For 12 manganese-doped crystals, the density of states near the Fermi level, change in volume per atom, substitution energy and maximum atomic spin moment given below were obtained from PBEsol calculations carried out in VASP 6.6.1.

```
crystal    crystal structure                      defect  DOS within 0.4 eV of the Fermi level (states/eV per atom)  change in volume (%)  substitution energy (eV)  max. spin moment of an atom (μB)
NbSnS2              P6_3/mmc  Mn-doped, cell of 32 atoms                                                       0.33                -2.271                     1.080                               4.0
TiNbH4                  R-3m  Mn-doped, cell of 24 atoms                                                       0.35                -2.850                     1.705                               1.4
TiH2                fluorite  Mn-doped, cell of 24 atoms                                                       0.41                -2.420                     1.631                               2.3
ZnAl4Ni                 I422  Mn-doped, cell of 24 atoms                                                       0.43                 0.308                     1.025                               0.7
TiTa2MoC2               P3m1  Mn-doped, cell of 24 atoms                                                       0.47                -1.460                     1.265                               0.9
Al7Co                    P-1  Mn-doped, cell of 32 atoms                                                       0.48                 0.591                     0.426                               2.4
LiFeO2              I4_1/amd  Mn-doped, cell of 32 atoms                                                       0.53                 0.679                    -1.542                               3.5
Ir                       fcc  Mn-doped, cell of 27 atoms                                                       0.86                -0.700                    -0.776                               2.1
ScRu               CsCl type  Mn-doped, cell of 32 atoms                                                       0.89                -1.378                     1.233                               2.6
Pt                       fcc  Mn-doped, cell of 27 atoms                                                       1.39                -0.468                    -1.354                               3.7
TaNbCo4                F-43m  Mn-doped, cell of 24 atoms                                                       1.42                 0.491                    -0.062                               1.4
Ni                       fcc  Mn-doped, cell of 27 atoms                                                       1.46                 0.619                    -0.342                               3.0
```

A higher substitution energy is, for most entries, accompanied by a smaller change in volume per atom. The trend does not hold for Mn-doped Al7Co and Mn-doped Ir. Although the substitution energy of Mn-doped Al7Co, 0.426 eV, is higher than that of Mn-doped Ir, -0.776 eV, the change in volume per atom of Mn-doped Al7Co (0.591 %) is larger than that of Mn-doped Ir (-0.700 %). No crystal in the table exceeds the substitution energy of Mn-doped TiNbH4 (1.705 eV), and none falls below that of Mn-doped LiFeO2 (-1.542 eV). For the crystals that contain titanium, 3 in number, the substitution energy averages 1.534 eV. The others average -0.035 eV.